In the table, calculated values of the elastic constant C44, longitudinal speed of sound and elastic constant C12 are given for 12 crystals of the CsCl type. The calculations were performed with UPET 0.3.1 at the PET-OMAD-S level.

<table>
<tr><th>crystal</th><th>C44 (GPa)</th><th>longitudinal speed of sound (km/s)</th><th>C12 (GPa)</th></tr>
<tr><td>RbBr</td><td>7.2</td><td>2.695</td><td>7.2</td></tr>
<tr><td>RbCl</td><td>8.4</td><td>3.194</td><td>8.0</td></tr>
<tr><td>CsAu</td><td>10.2</td><td>1.860</td><td>11.2</td></tr>
<tr><td>YZn</td><td>43.2</td><td>4.122</td><td>47.4</td></tr>
<tr><td>LaAg</td><td>18.8</td><td>2.962</td><td>54.0</td></tr>
<tr><td>LuHg</td><td>37.5</td><td>2.901</td><td>62.8</td></tr>
<tr><td>ScAu</td><td>52.6</td><td>3.883</td><td>91.4</td></tr>
<tr><td>YRh</td><td>37.6</td><td>4.297</td><td>94.3</td></tr>
<tr><td>InPd</td><td>57.5</td><td>4.029</td><td>114.8</td></tr>
<tr><td>GaPd</td><td>50.7</td><td>4.293</td><td>134.4</td></tr>
<tr><td>ZnRh</td><td>115.1</td><td>5.289</td><td>157.1</td></tr>
<tr><td>ReW</td><td>133.9</td><td>4.717</td><td>294.8</td></tr>
</table>

A tendency is observed for the longitudinal speed of sound to be higher where the elastic constant C12 is higher. LuHg goes against this: its elastic constant C12 is higher than that of RbCl (62.8 GPa against 8.0 GPa), yet its longitudinal speed of sound is lower (2.901 km/s against 3.194 km/s). Among the crystals listed, the longitudinal speed of sound is highest for ZnRh, at 5.289 km/s, and lowest for CsAu, at 1.860 km/s.